# Computed mean nearest-neighbour distance, formation energy and Fermi velocity for crystals that contain aluminium

The table below lists the mean nearest-neighbour distance, formation energy and Fermi velocity of 12 crystals that contain aluminium, as calculated with r2SCAN in the unnamed plane-wave code.

| crystal | structure | mean nearest-neighbour distance (Å) | formation energy (eV/atom) | mean Fermi velocity (×10⁵ m/s) |
|---|---|---|---|---|
| Al2Sn | antifluorite | 2.877 | 0.38 | 8.13 |
| GaAlSb2 | C222 | 2.811 | 0.08 | 10.85 |
| Al3Ag | P-3m1 | 2.826 | 0.01 | 11.04 |
| Al2Mo | P4/mmm | 2.658 | -0.08 | 4.43 |
| AlInAs2 | P-6m2 | 2.547 | -0.15 | 3.84 |
| HfAlCu2 | P4mm | 2.585 | -0.21 | 4.92 |
| Al2CuRh | P3m1 | 2.506 | -0.23 | 5.92 |
| TaAl2Ru | I-4m2 | 2.764 | -0.38 | 4.78 |
| TiAl2Rh | P3m1 | 2.629 | -0.41 | 2.17 |
| Sc2AlGa | P4/mmm | 2.907 | -0.56 | 4.30 |
| NbAl2Pt | I-4m2 | 2.701 | -0.58 | 3.50 |
| Ti2AlN | R3m | 2.260 | -1.27 | 3.80 |

The Fermi velocity and the formation energy generally rose together: a higher Fermi velocity mostly went with a higher formation energy. This tendency did not hold for Al2CuRh and Al2Mo. Although Al2CuRh had the higher Fermi velocity (5.92 ×10⁵ m/s against 4.43 ×10⁵ m/s), its formation energy of -0.23 eV/atom was lower than the -0.08 eV/atom of Al2Mo. For AlInAs2 and Ti2AlN, the Fermi velocity was close (3.84 ×10⁵ m/s and 3.80 ×10⁵ m/s), whereas the formation energy was not: -0.15 eV/atom for AlInAs2 and -1.27 eV/atom for Ti2AlN. The Fermi velocity ranged from 2.17 ×10⁵ m/s for TiAl2Rh to 11.04 ×10⁵ m/s for Al3Ag.